Below you'll find 10 crystals of space group C2 with their minimum optical phonon frequency, shear modulus, formation energy and bulk modulus. These are calculated values. The method was MACE-MPA-0, run in MACE 0.3.16.

```
crystal	min. optical phonon at Γ (cm⁻¹)	shear modulus (GPa)	formation energy (eV/atom)	bulk modulus (GPa)
Si2GeO6	115	38	-2.5705	41.5
InB3O6	123	17	-2.3581	86.5
Si2GeCO8	67	42	-2.1187	33.6
Si2SnCO8	103	30	-2.0408	33.1
Sn3CO8	65	42	-1.5166	98.5
TaNb3P4	103	116	-0.9493	207.4
Nb8AsP7	109	106	-0.9322	200.8
Tl3Cu5O4	22	4	-0.5493	29.5
CuAuSi4Sn4	17	13	0.1532	60.7
AuPd5C2	52	29	0.3349	127.7
```

Minimum optical phonon frequency and formation energy mostly move in opposite directions. Where the minimum optical phonon frequency is higher, the formation energy is usually lower. Compare Nb8AsP7 with Si2GeCO8. Nb8AsP7 has the higher minimum optical phonon frequency of the two, 109 cm⁻¹ against 67 cm⁻¹. Its formation energy is still higher, -0.9322 eV/atom against -2.1187 eV/atom.

Calculations like these do not show whether all of these crystals can be made. Some of them exist only on paper.